Table of maximum atomic spin moment and gap between filled and empty levels for a set of point defects in crystals that contain fluorine

The following table gives calculated values for 6 point defects in crystals that contain fluorine. The maximum atomic spin moment and gap between filled and empty levels were computed with HSEsol, and all runs were performed with VASP. All calculations start from structures that had previously been relaxed with PBE.

| crystal | crystal structure | defect | max. spin moment of an atom (μB) | gap between filled and empty levels (eV) |
|---|---|---|---|---|
| KCaCO3F | P-6m2 | K vacancy, cell of 27 atoms | 0.1 | 0.1 |
| BaClF | P4/nmm | Te-doped, cell of 24 atoms | 0.5 | 1.3 |
| MgF2 | P4_2/mnm | F vacancy, cell of 23 atoms | 0.0 | 1.5 |
| MgMn3F8 | Immm | O interstitial, cell of 25 atoms | 4.7 | 1.9 |
| NaYF4 | R-3m | Ti-doped, cell of 24 atoms | 0.9 | 2.5 |
| MnCoF4 | Cmm2 | Cl-doped, cell of 24 atoms | 4.6 | 3.9 |

Where the gap between filled and empty levels is larger, the maximum atomic spin moment is usually larger too. The F vacancy in MgF2 and the K vacancy in KCaCO3F form an exception: the larger gap between filled and empty levels belongs to the F vacancy in MgF2 (1.5 eV, compared with 0.1 eV), whereas its maximum atomic spin moment (0.0 μB) is smaller than that of the K vacancy in KCaCO3F (0.1 μB). The largest gap between filled and empty levels in the table belongs to Cl-doped MnCoF4 (3.9 eV), the smallest to the K vacancy in KCaCO3F (0.1 eV).